This table holds the Fermi velocity and degree of spin polarisation near the Fermi level of 10 crystals that contain cobalt. The numbers come from PBE+D2 calculations run in Quantum ESPRESSO 7.5. The crystal structures were relaxed beforehand with another method, PBEsol.

```
crystal            mean Fermi velocity (×10⁵ m/s)  degree of spin polarisation (%)
CoNi2Ru (R-3m)                                2.9                            33.14
FeCo2 (P-3m1)                                 3.1                            59.14
CoRh (R-3m)                                   3.6                            27.48
FeCo (CsCl type)                              3.5                            60.20
CoCu2 (CdI2 type)                             4.0                            57.51
FeCoNi2 (R-3m)                                3.2                            64.80
FeCoNi (P3m1)                                 2.5                            67.52
CoNi2Cu (R3m)                                 3.1                            64.97
CoAg2 (CdI2 type)                             3.8                            68.91
FeCoNiPd (Pmmm)                               3.4                            61.14
```

CoRh has the lowest degree of spin polarisation near the Fermi level of all entries. CoAg2 has the highest degree of spin polarisation near the Fermi level. Plot Fermi velocity against degree of spin polarisation near the Fermi level for these crystals. The points show no clear pattern.